**Computed distance to the site's neighbours and change in volume per atom of point defects in crystals that contain titanium**

Listed here are 18 point defects in crystals that contain titanium together with their distance to the site's neighbours and change in volume per atom, each obtained from a PBE calculation in GPAW.

| crystal | crystal structure | defect | mean distance to neighbours (Å) | change in volume (%) |
|---|---|---|---|---|
| Ti | fcc | Hf-doped, cell of 27 atoms | 2.9508 | 1.1 |
| TiCrB | P-62m | 16.7% Cl | 2.3507 | 2.7 |
| TiRuSi | Pnma | 25% Al | 2.6650 | 1.8 |
| Ti3NiSi4 | Pmc2_1 | 16.7% Ta | 2.6705 | 0.3 |
| TiSi2 | Cmcm | 25% Hf | 2.7431 | 4.0 |
| BaTi2As2O | P4/mmm | Na-doped, cell of 24 atoms | 3.8279 | −1.4 |
| Ti3SiC2 | P6_3/mmc | In-doped, cell of 48 atoms | 2.8185 | 1.5 |
| TiTa3C4 | Pm-3m | 25% W | 2.2373 | 0.1 |
| Ti3TaSi4 | Pmmm | 6.25% As | 2.8685 | 1.2 |
| Ti6C5N | P-3m1 | 16.7% Hf | 2.2702 | 4.2 |
| ZrTiSi4 | F222 | 25% Hf | 2.7645 | −0.3 |
| TiNbAlC | P-6m2 | 25% N | 2.1368 | −0.9 |
| TiTaSi2C4 | P3m1 | 25% P | 1.8998 | −0.8 |
| Ti8C5 | R-3m | 5% P | 2.3229 | 2.4 |
| TiTaNbC3 | P3m1 | Hf-doped, cell of 24 atoms | 2.2601 | 1.9 |
| Ti3Ta3Al2C4 | P-3m1 | 25% Ga | 2.9738 | −0.2 |
| BaTiGe | P4/nmm | 25% In, −1.6% biaxial strain in the (001) plane | 2.7887 | 0.9 |
| TiNiSi | P4/nmm | 25% V | 2.6761 | −1.9 |

Of the crystals in the table, Ti6C5N with 16.7% Hf has the largest change in volume per atom, at 4.2 %, and TiNiSi with 25% V has the smallest, at −1.9 %. The change in volume per atom and the distance to the site's neighbours show no clear relation in this table.